# Crystals of space group C2/c: calculated formation energy, mean nearest-neighbour distance and band gap

Calculations with LDA, run in VASP, gave the formation energy, mean nearest-neighbour distance and band gap of 16 crystals of space group C2/c, which are listed in the table. The mean atomic mass in the table was not a result of the calculations but followed from the formula of each crystal.

```
crystal,mean atomic mass (u),formation energy (eV/atom),mean nearest-neighbour distance (Å),band gap (eV)
AgS,70.0,-0.083,2.401,0.000
AgSe,93.4,-0.019,2.527,0.000
RhRu2,101.7,-0.003,2.619,0.000
CoRu2,87.0,0.033,2.521,0.000
TiSiGe,49.5,-0.578,2.545,0.000
Co4B3,38.3,-0.384,1.930,0.000
Ni4B3,38.2,-0.347,1.954,0.000
Ta3WC4,96.8,-0.456,2.184,0.000
Cr2F5,28.4,-2.492,1.893,0.149
NiAs2,69.5,-0.172,2.266,0.237
PtAs2,115.0,-0.335,2.410,0.342
K2Pb2Se5,98.6,-0.622,2.799,0.795
K2Ge2Se5,68.7,-0.648,2.530,1.158
Li2TaNbO6,38.4,-2.935,1.969,3.641
Hf3SnO8,65.2,-3.467,2.018,3.851
MgSiO3,20.1,-3.202,1.693,4.697
```

The highest formation energy in the table was found for CoRu2 (0.033 eV/atom), the lowest formation energy for Hf3SnO8 (-3.467 eV/atom). On the whole, the band gap was smaller where the formation energy was higher, although the tendency was not strict. Against this tendency, NiAs2 had a higher formation energy than TiSiGe (-0.172 eV/atom against -0.578 eV/atom) but a band gap that was larger (0.237 eV against 0.000 eV).